Table of Poisson's ratio and elastic constant C33 for crystals of space group P4/nmm

Listed here are 8 crystals of space group P4/nmm with their Poisson's ratio and elastic constant C33. These are calculated values, obtained with PET-OMat-S in UPET, not measurements.

```json
[
  {"crystal": "NaCdSb", "Poisson's ratio": 0.34, "C33 (GPa)": 39.5},
  {"crystal": "NaCuSe", "Poisson's ratio": 0.29, "C33 (GPa)": 61.5},
  {"crystal": "NaAgSe", "Poisson's ratio": 0.30, "C33 (GPa)": 60.0},
  {"crystal": "NbSiAs", "Poisson's ratio": 0.24, "C33 (GPa)": 292.4},
  {"crystal": "AlFe2Co4Ge", "Poisson's ratio": 0.31, "C33 (GPa)": 248.2},
  {"crystal": "NaZnAs", "Poisson's ratio": 0.25, "C33 (GPa)": 60.4},
  {"crystal": "NaAuSe", "Poisson's ratio": 0.38, "C33 (GPa)": 55.9},
  {"crystal": "InBi", "Poisson's ratio": 0.37, "C33 (GPa)": 41.0}
]
```

Among these crystals the Poisson's ratio is highest for NaAuSe and lowest for NbSiAs, with values of 0.38 and 0.24. The elastic constant C33 and the Poisson's ratio tend to run in opposite directions here. Where the elastic constant C33 is higher, the Poisson's ratio is mostly lower. AlFe2Co4Ge and NaZnAs show an exception. The elastic constant C33 is higher for AlFe2Co4Ge (248.2 GPa, against 60.4 GPa for NaZnAs), yet the Poisson's ratio of AlFe2Co4Ge is higher: 0.31 against 0.25. A simple case is the series NaCuSe 0.29, NaAgSe 0.30, NaAuSe 0.38: one element steps down its group, and with every step the Poisson's ratio rises.